**Table of volume per atom and density for crystals of space group Pnma**

For 11 crystals of space group Pnma, the volume per atom and density were calculated with MACE-MPA-0 using MACE. The values are given below.

```
crystal  volume per atom (Å³)  density (g/cm³)
Ba2CdO3                 19.01            6.334
BaF2                    18.80            5.161
NiSn                    17.02            8.656
ZrPtSi                  16.59           10.488
Pt2Si                   15.02           15.417
MnIrSi                  14.00           10.882
MnRhSi                  13.84            7.434
NbMnP                   13.19            7.504
LaGaO3                  12.19            6.989
MnCoSi                  11.96            6.571
Ti2O3                    9.14            5.221
```

The largest volume per atom in the table is found for Ba2CdO3 (19.01 Å³), and the smallest volume per atom for Ti2O3 (9.14 Å³). When density is compared with volume per atom, no clear pattern is found for these crystals.

The density follows from the mean atomic mass (in u) divided by the volume per atom (in Å³), multiplied by 1.6605 to convert to g/cm³. The series MnCoSi 11.96 Å³, MnRhSi 13.84 Å³, MnIrSi 14.00 Å³ differs only in one element, taken from successive rows of the same group. The volume per atom rises steadily along it.